Calculated band gaps for crystals of space group C2/m

We ran PBE0 calculations in the unnamed plane-wave code for 8 crystals of space group C2/m, and the table gives their band gaps. The geometries were taken from an earlier relaxation with r2SCAN. Unlike the other columns, the mean atomic mass comes from the formula and was not calculated.

```json
[
  {"crystal": "MgZnO2", "band gap (eV)": 4.6, "mean atomic mass (u)": 30},
  {"crystal": "Sc4AlInN6", "band gap (eV)": 2.7, "mean atomic mass (u)": 34},
  {"crystal": "GaInCu2O4", "band gap (eV)": 2.6, "mean atomic mass (u)": 47},
  {"crystal": "Ga2InAg3S6", "band gap (eV)": 2.6, "mean atomic mass (u)": 64},
  {"crystal": "GaIn2Ag3S6", "band gap (eV)": 2.6, "mean atomic mass (u)": 68},
  {"crystal": "Sc4AlGaN6", "band gap (eV)": 2.4, "mean atomic mass (u)": 30},
  {"crystal": "Si4Ge", "band gap (eV)": 1.7, "mean atomic mass (u)": 37},
  {"crystal": "Si4Sn", "band gap (eV)": 1.3, "mean atomic mass (u)": 46}
]
```

For the band gap, the two ends of the table are Si4Sn at 1.3 eV and MgZnO2 at 4.6 eV. Knowing the mean atomic mass of a crystal in this table tells little about its band gap. Calculations of this kind do not show whether all of these crystals can be made, and some of them exist only on paper.